All values of Fermi velocity and density of states near the Fermi level in this table come from PBE calculations performed with PySCF on 14 elemental crystals. Before these calculations, the structures had been relaxed with PBEsol.

| crystal | mean Fermi velocity (×10⁵ m/s) | DOS within 0.2 eV of the Fermi level (states/eV per atom) |
|---|---|---|
| Ag (fcc) | 14.3 | 0.3 |
| Na (bcc) | 10.6 | 0.5 |
| W (bcc) | 8.3 | 0.4 |
| Os (hcp) | 8.0 | 0.6 |
| Nb (bcc) | 5.8 | 1.5 |
| Nb (hcp) | 5.0 | 1.3 |
| Nb (P6/mmm) | 4.7 | 0.9 |
| Zr (bcc) | 4.4 | 1.6 |
| Fe (bcc) | 4.2 | 0.9 |
| Ti (fcc) | 3.6 | 1.6 |
| Zr (hcp) | 3.0 | 1.0 |
| Y (hcp) | 2.9 | 1.9 |
| Ti (P6/mmm) | 2.3 | 1.0 |
| Pr (fcc) | 1.2 | 6.7 |

Across the table, the density of states near the Fermi level ranges from 0.3 states/eV per atom for Ag to 6.7 states/eV per atom for Pr. In most cases, a higher density of states near the Fermi level goes together with a lower Fermi velocity. This does not hold for Nb (bcc) compared with Fe. With a higher density of states near the Fermi level, 1.5 states/eV per atom versus 0.9 states/eV per atom, Nb (bcc) nonetheless has a higher Fermi velocity, 5.8 ×10⁵ m/s versus 4.2 ×10⁵ m/s.